Below are 9 elemental crystals. Their maximum lasting d-shell moment, maximum instantaneous d-shell moment and quasiparticle mass enhancement were computed at the PBEsol+DMFT level with w2dynamics 1.1.5 on the bands of Quantum ESPRESSO 7.5. Before these calculations, all structures had been relaxed with r2SCAN. The DMFT results are for the paramagnetic state at 600 K.

| crystal | max. lasting moment of a d shell (μB) | max. instantaneous moment of a d shell (μB) | mass enhancement |
|---|---|---|---|
| Co (fcc) | 0.7 | 1.61 | 2.191 |
| Mo (Fddd) | 0.0 | 1.75 | 1.106 |
| Ti (Ibam) | 0.2 | 1.68 | 1.207 |
| Rh (fcc) | 0.1 | 1.33 | 1.217 |
| Ru (Fmm2) | 0.1 | 1.60 | 1.194 |
| Rh (P6_3/mmc) | 0.1 | 1.33 | 1.233 |
| Pd (bcc) | 0.1 | 0.73 | 1.219 |
| Pd (fcc) | 0.1 | 0.73 | 1.293 |
| Nb (Fddd) | 0.1 | 1.74 | 1.115 |

Compare Ti and Pd (bcc). Their quasiparticle mass enhancements are nearly equal, 1.207 and 1.219. Their maximum instantaneous d-shell moments differ clearly, 1.68 μB against 0.73 μB. Compare any two crystals in the table. In most cases, the one with the larger quasiparticle mass enhancement has the smaller maximum instantaneous d-shell moment. An exception to the trend: Co has a larger quasiparticle mass enhancement than Pd (bcc) (2.191 against 1.219), but a larger maximum instantaneous d-shell moment (1.61 μB against 0.73 μB).